Listed below are the calculated formation energy and band gap of 8 crystals of three elements. The calculations were done with PBEsol+D3(BJ) in GPAW. It is common for PBEsol+D3(BJ) to give band gaps that are smaller than the measured ones.

```
crystal   structure  formation energy (eV/atom)  band gap (eV)
NaInCl4        R-3m                      -1.346            1.9
BaCa2Sb2      P-3m1                      -1.054            1.0
Al3AsP2        P3m1                      -0.455            1.2
Ga3AsP2        P3m1                      -0.310            1.3
B3AsP2         P3m1                      -0.293            0.9
GaInN2         P3m1                      -0.272            0.3
AlBP2           R3m                      -0.177            0.2
In3AsP2        P3m1                      -0.148            0.3
```

Looking down the table, one sees that the band gap mostly runs opposite to the formation energy: crystals with a higher formation energy usually have a smaller band gap. The trend does not hold for Ga3AsP2 and BaCa2Sb2. Although Ga3AsP2 has the higher formation energy of the two (-0.310 eV/atom against -1.054 eV/atom), its band gap is larger than that of BaCa2Sb2 (1.3 eV against 1.0 eV).